Mean nearest-neighbour distance and surface energy computed for films with (0001) faces

The table below lists the mean nearest-neighbour distance and surface energy of 9 films with (0001) faces, calculated with SevenNet-0+D3(BJ) in SevenNet 0.13.0.

| crystal | crystal structure | film | mean nearest-neighbour distance (Å) | surface energy (J/m²) |
|---|---|---|---|---|
| Gd2O3(0001) | P-3m1 | 17.5 Å | 2.312 | 1.140 |
| In2O3(0001) | R-3c | 14.5 Å | 2.111 | 1.278 |
| GaInO3(0001) | R-3 | 9.4 Å | 1.998 | 1.316 |
| SnO2(0001) | P3_121 | 12.5 Å | 1.968 | 0.681 |
| Ga2O3(0001) | R-3c | 4.5 Å | 1.833 | 1.264 |
| Al2O3(0001) | R-3c | 6.6 Å | 1.784 | 1.948 |
| GeO2(0001) | P3_221 | 5.7 Å | 1.710 | 1.757 |
| Si3N4(0001) | P6_3/m | 5.8 Å | 1.660 | 3.020 |
| SiO2(0001) | P3_221 | 5.5 Å | 1.581 | 2.448 |

The highest surface energy in the table is that of Si3N4(0001), at 3.020 J/m², whereas SnO2(0001), at 0.681 J/m², has the lowest. The mean nearest-neighbour distance tends to be smaller where the surface energy is higher, although the trend is not strict. One departure from the trend involves In2O3(0001) and SnO2(0001): In2O3(0001) has the higher surface energy of the two (1.278 J/m² versus 0.681 J/m²) but the larger mean nearest-neighbour distance (2.111 Å versus 1.968 Å). A further exception is found for GaInO3(0001) and Ga2O3(0001). Although GaInO3(0001) has the higher surface energy (1.316 J/m² against 1.264 J/m²), its mean nearest-neighbour distance is larger than that of Ga2O3(0001) (1.998 Å against 1.833 Å).